The following 11 crystals that contain palladium are listed with their mean nearest-neighbour distance and density, as calculated with r2SCAN in the program VASP.

```
crystal                mean nearest-neighbour distance (Å)  density (g/cm³)
PdPbO2 (Imma)                                         2.11            9.461
Ni7PdSi8 (Cm)                                         2.28            6.264
Cd3PdN (Pm-3m)                                        2.43            8.415
Pd2SiGe (P4mm)                                        2.49            8.678
TiPdSi (half-Heusler)                                 2.53            6.061
Cu4Pd (P4_2/m)                                        2.53            9.772
InCuPd (P-6m2)                                        2.61            9.906
HgPd2Te3 (P-3m1)                                      2.69            8.717
InAuPd2Sn (P3m1)                                      2.70           11.007
LiAuPd2 (Heusler)                                     2.71           11.334
TaPd5 (C2/m)                                          2.73           12.990
```

Of the crystals in the table, TaPd5 has the highest density at 12.990 g/cm³, and TiPdSi has the lowest, at 6.061 g/cm³. The mean nearest-neighbour distance generally follows the density. A higher density usually comes with a larger mean nearest-neighbour distance, though not in every case. PdPbO2 and TiPdSi go against this tendency. The density of PdPbO2 is higher (9.461 g/cm³ against 6.061 g/cm³), while its mean nearest-neighbour distance is smaller: 2.11 Å against 2.53 Å.